Mean nearest-neighbour distance, density of states near the Fermi level and density of crystals of space group Cmmm

Using VASP and rev-vdW-DF2, the mean nearest-neighbour distance, density of states near the Fermi level and density were calculated for 12 crystals of space group Cmmm, as listed in the table below.

```
crystal,mean nearest-neighbour distance (Å),DOS within 0.2 eV of the Fermi level (states/eV per atom),density (g/cm³)
Ta5V,2.7732,1.47,15.347
Ta5Mo,2.7996,1.15,15.822
Nb3Cu,2.7169,0.83,8.562
Nb3Au,2.8035,0.72,11.120
FeAgH4,1.7079,0.52,5.574
NbWO4,2.0036,0.50,8.098
ZrTaCo4Si4,2.3432,0.48,7.935
LiFeH4,1.6403,0.44,2.480
CdHgH2F2,2.0949,0.16,6.857
TlAuH4,1.8730,0.08,8.467
AlAuH4,1.6322,0.02,5.712
GaAuH4,1.6095,0.01,6.506
```

Ta5V has the highest density of states near the Fermi level in the table, at 1.47 states/eV per atom, and GaAuH4 the lowest, at 0.01 states/eV per atom. As a rule, the density of states near the Fermi level and the mean nearest-neighbour distance go up together here, though not in every case.

It does not hold for FeAgH4 and CdHgH2F2. Here the crystal with the higher density of states near the Fermi level, FeAgH4 (0.52 states/eV per atom against 0.16 states/eV per atom), is also the one whose mean nearest-neighbour distance is smaller (1.7079 Å against 2.0949 Å). On average, the density of states near the Fermi level comes to 1.03 states/eV per atom for the 3 crystals that contain tantalum and to 0.36 states/eV per atom for the remaining ones.